7 crystals that contain aluminium were calculated with revPBE in SIESTA 5.4.2. The table gives their elastic constant C44, shear modulus and volume per atom. The column of mean atomic mass was taken from the formulas, not computed.

```
crystal            mean atomic mass (u)  C44 (GPa)  shear modulus (GPa)  volume per atom (Å³)
Al2NiCu (P4/mmm)                     44        110                 60.5                12.794
Al2Ru (P4/mmm)                       52         70                 71.5                17.282
AlAs (wurtzite)                      51         32                 39.0                24.119
Al3As2P (P3m1)                       44         38                 42.7                23.100
LaMgAlAu (F-43m)                     97         22                 17.7                23.685
ScAlAg2O4 (P-3m1)                    44         13                 41.0                13.101
AlSb (wurtzite)                      74         24                 29.3                30.914
```

Of all entries, Al2Ru reaches the highest shear modulus (71.5 GPa), while LaMgAlAu has the lowest (17.7 GPa). The elastic constant C44 and the shear modulus tend to increase together across the table. AlSb and ScAlAg2O4 go against this: AlSb has the higher elastic constant C44 (24 GPa against 13 GPa), yet its shear modulus is lower, 29.3 GPa against 41.0 GPa.